The rows hold 8 crystals of space group R3m. Their estimated Vickers hardness, mean nearest-neighbour distance and Poisson's ratio are calculated values, obtained with PET-OMAD-S in UPET.

```
crystal	estimated Vickers hardness (GPa)	mean nearest-neighbour distance (Å)	Poisson's ratio
GaInSb2	3.46	2.70	0.277
Al4InSb5	4.08	2.68	0.269
Al3InAs4	4.79	2.47	0.286
Ga5SbAs2P2	5.42	2.41	0.267
Ga7SbAs5P	5.43	2.44	0.259
Al3In2P5	5.48	2.41	0.291
Al8AsP7	6.36	2.37	0.278
AlBN2	22.42	1.64	0.251
```

At the top for mean nearest-neighbour distance stands GaInSb2, with 2.70 Å. At the bottom stands AlBN2, with 1.64 Å. Where the estimated Vickers hardness is higher, the mean nearest-neighbour distance is mostly smaller. Exceptions exist. Take Ga7SbAs5P: its estimated Vickers hardness, 5.43 GPa, is higher than that of Ga5SbAs2P2, 5.42 GPa. Yet its mean nearest-neighbour distance, 2.44 Å, is larger than that of Ga5SbAs2P2, 2.41 Å.